# Table of density and mean nearest-neighbour distance for crystals that contain barium

This table holds calculated density and mean nearest-neighbour distance for 13 crystals that contain barium, obtained with PBEsol in VASP 6.6.1.

```
crystal              density (g/cm³)  mean nearest-neighbour distance (Å)
Ba2LaCo3O7 (Pmmm)               6.80                                 2.09
Ba2LaAsO6 (Fm-3m)               6.57                                 2.14
Ba2TaPO6 (P4/mmm)               7.25                                 2.15
Ba6TiSiO10 (I-42m)              5.74                                 2.16
BaSrSn2O4 (P2_1)                5.95                                 2.21
BaSrHfPbO6 (F-43m)              7.99                                 2.24
Ba3Bi2O6 (I4/mmm)               7.28                                 2.32
BaTaPO2 (P4/mmm)                7.50                                 2.32
BaHg2P2 (I4/mmm)                8.19                                 2.71
Ba2ZrSnSe6 (P4/mmm)             5.51                                 2.83
BaSn2 (P-3m1)                   5.99                                 3.11
BaCdSb2 (I4/mmm)                6.68                                 3.14
CsBa (CsCl type)                2.96                                 4.62
```

We saw no clear link between the density and the mean nearest-neighbour distance of these crystals.